Below are calculated values for 8 crystals that contain oxygen. The table gives the formation energy, shear modulus and volume per atom, computed with PBE in the unnamed plane-wave code. The mean atomic mass comes from the formula, not from the calculations.

| crystal | structure | formation energy (eV/atom) | shear modulus (GPa) | mean atomic mass (u) | volume per atom (Å³) |
|---|---|---|---|---|---|
| NbSiO4 | Cmmm | -2.5228 | 157 | 30.83 | 9.88 |
| KZr2BiO6 | C2/m | -2.5039 | 33 | 52.65 | 18.72 |
| YInO3 | R32 | -2.4999 | 57 | 50.34 | 14.08 |
| Zr2Sn3O10 | Cmmm | -2.3016 | 87 | 46.57 | 12.82 |
| NbBiO4 | Pnna | -2.1113 | 22 | 60.98 | 14.50 |
| Zn2AlGaIn2O8 | R3m | -1.8080 | 61 | 41.79 | 11.86 |
| BaSrPb2O6 | Cmmm | -1.6569 | 51 | 73.53 | 15.92 |
| AgPO3 | Fd-3m | -1.1028 | 83 | 37.37 | 10.02 |

NbSiO4 has the highest shear modulus in the table, 157 GPa. NbBiO4 has the lowest, 22 GPa. In general, a higher shear modulus goes with a lower mean atomic mass. An exception to the trend: Zr2Sn3O10 has a higher shear modulus than Zn2AlGaIn2O8 (87 GPa against 61 GPa), but a higher mean atomic mass (46.57 u against 41.79 u). Some of these crystals exist only on paper. The calculations do not show whether all of them can be made.